**Maximum atomic spin moment and maximum gap near the Fermi level, computed for point defects in crystals that contain oxygen**

Calculations with LDA in SIESTA 5.4.2 gave the maximum atomic spin moment and maximum gap near the Fermi level of 10 point defects in crystals that contain oxygen shown in the table. Structure relaxation was carried out with r2SCAN prior to the calculations reported here.

| crystal | crystal structure | defect | max. spin moment of an atom (μB) | max. gap near the Fermi level (eV) |
|---|---|---|---|---|
| LiNbO3 | R3c | Ni-doped, cell of 40 atoms | 1.11 | 0.874 |
| SrRuP2O8 | C2/m | Si-doped, cell of 36 atoms | 1.48 | 1.014 |
| Mg4Zn3O7 | R3m | 8.33% Ag | 0.38 | 1.442 |
| Al2SiO5 | Pnma | P-doped, cell of 32 atoms | 0.73 | 2.303 |
| SrSc2O4 | Cmcm | Sc vacancy, cell of 41 atoms | 0.70 | 2.563 |
| CaGa2O4 | spinel | Ga vacancy, cell of 27 atoms | 0.44 | 2.600 |
| MgO | rock salt | Re-doped, cell of 54 atoms | 0.73 | 3.352 |
| AlPO4 | C222_1 | Pb-doped, cell of 24 atoms | 0.25 | 4.294 |
| SrSiO3 | C2/c | Ga-doped, cell of 30 atoms | 0.21 | 4.331 |
| Li3AlGa2O6 | C2/m | Li vacancy (site 2 of 2), cell of 35 atoms | 0.11 | 4.411 |

Maximum gap near the Fermi level and maximum atomic spin moment tend to move in opposite directions across the table. The tendency does not hold for Re-doped MgO compared with Mg4Zn3O7 with 8.33% Ag. Although Re-doped MgO has the larger maximum gap near the Fermi level (3.352 eV, against 1.442 eV for Mg4Zn3O7 with 8.33% Ag), its maximum atomic spin moment of 0.73 μB is larger than the 0.38 μB of Mg4Zn3O7 with 8.33% Ag.

The 3 crystals that contain aluminium have a mean maximum gap near the Fermi level of 3.669 eV. For the others, the mean is 2.311 eV. Of all entries, the Li vacancy in Li3AlGa2O6 has the largest maximum gap near the Fermi level, at 4.411 eV, and Ni-doped LiNbO3 the smallest, at 0.874 eV.